## Band gaps of crystals that contain silicon

The table lists the band gaps of 11 crystals that contain silicon, as calculated with WC in Quantum ESPRESSO 7.5. The crystal structures were relaxed with PBEsol before these calculations. The mean atomic mass is not a calculated result but follows from the formula.

```
crystal      structure  band gap (eV)  mean atomic mass (u)
SiGe             P-3m1            0.4                  50.4
Ni4Si3Ge            Pm            0.0                  49.0
HfSi2SnO8        I-4m2            2.8                  40.1
Si3Ge3N8            C2            2.9                  29.6
SiGe          wurtzite            0.4                  50.4
Si2SnO6             C2            3.4                  30.1
ZrHf2Si3O12         P1            4.8                  40.2
Si2PbC3           P3m1            0.3                  49.9
La2FeCoSi2       P-4m2            0.0                  74.8
PtSi             P2_13            0.0                 111.6
SiGeO4              C2            4.3                  27.5
```

The mean band gap is 3.8 eV for the 4 crystals that contain oxygen and 0.6 eV for all others in the table. Crystals with a larger band gap tend to have a lower mean atomic mass. This does not hold for ZrHf2Si3O12 and Si3Ge3N8. The band gap of ZrHf2Si3O12 is larger, 4.8 eV against 2.9 eV, while its mean atomic mass is higher, 40.2 u against 29.6 u. In addition, SiGe (P-3m1) deviates from the tendency when compared with Ni4Si3Ge. Its band gap is larger (0.4 eV compared with 0.0 eV), whereas its mean atomic mass is higher than that of Ni4Si3Ge (50.4 u compared with 49.0 u). The band gaps from WC are, as a rule, smaller than measured band gaps. It cannot be concluded from these calculations that all of the crystals can be made. Several exist only on paper.